## Density of states near the Fermi level and substitution energy in point defects in crystals that contain iron, computed values

Using the unnamed code with r2SCAN+rVV10, density of states near the Fermi level and substitution energy were calculated for 11 point defects in crystals that contain iron. The table gives the results.

| crystal | crystal structure | defect | DOS within 0.4 eV of the Fermi level (states/eV per atom) | substitution energy (eV) |
|---|---|---|---|---|
| GaFe3 | Fm-3m | Ni-doped, cell of 32 atoms | 0.789 | 0.3 |
| Fe3Ge | Fm-3m | Co-doped, cell of 32 atoms | 0.722 | -0.4 |
| Fe | bcc | W-doped, cell of 32 atoms | 0.716 | 0.5 |
| FePt3 | P4/mmm | Mn-doped, cell of 32 atoms | 0.689 | -0.9 |
| LaFeSi | P4/nmm | Zn-doped, cell of 24 atoms | 0.685 | 0.1 |
| FeNi3 | Cu3Au type | Mn-doped, cell of 32 atoms | 0.615 | 0.2 |
| Fe2B | I4/mcm | C-doped, cell of 24 atoms | 0.458 | 1.8 |
| AlFeCo2 | Heusler | Zn-doped, cell of 32 atoms | 0.453 | 1.5 |
| FeGe2 | I4/mcm | Sb-doped, cell of 24 atoms | 0.413 | 0.5 |
| FeSi | CsCl type | Co-doped, cell of 32 atoms | 0.227 | 0.1 |
| MnAl2FeRh4 | P4/mmm | Mg-doped, cell of 32 atoms | 0.200 | 0.0 |

Here the substitution energy gives no useful hint about the density of states near the Fermi level. Of all entries, C-doped Fe2B has the highest substitution energy (1.8 eV) and Mn-doped FePt3 the lowest (-0.9 eV).